# Calculated minimum direct gaps of crystals that contain lead

The data set covers 6 crystals that contain lead. Their minimum direct gaps are computed values, from PBE+rVV10L calculations run in VASP. The calculations use structures previously relaxed with a different method, r2SCAN. Please note that the mean atomic mass is fixed by the formula alone and is not one of the calculated quantities.

```
crystal     structure  minimum direct gap (eV)  mean atomic mass (u)
PbSO3          P2_1/m                     3.29                 57.45
ZrAl2PbO6       I-42m                     2.84                 44.84
Sr2HfPbO6       Fm-3m                     2.60                 65.69
ZrHfPb2O6       Fm-3m                     2.39                 78.01
BaSrTiPbO6       Pmm2                     1.79                 57.60
PdPbS2           Imma                     0.23                 94.44
```

There is a broad tendency for a higher mean atomic mass to go with a smaller minimum direct gap. One counter-example is PbSO3, whose mean atomic mass of 57.45 u is higher than the 44.84 u of ZrAl2PbO6. Even so, its minimum direct gap is larger, at 3.29 eV compared with 2.84 eV. Of the crystals listed, PdPbS2 has the smallest minimum direct gap (0.23 eV) and PbSO3 the largest (3.29 eV).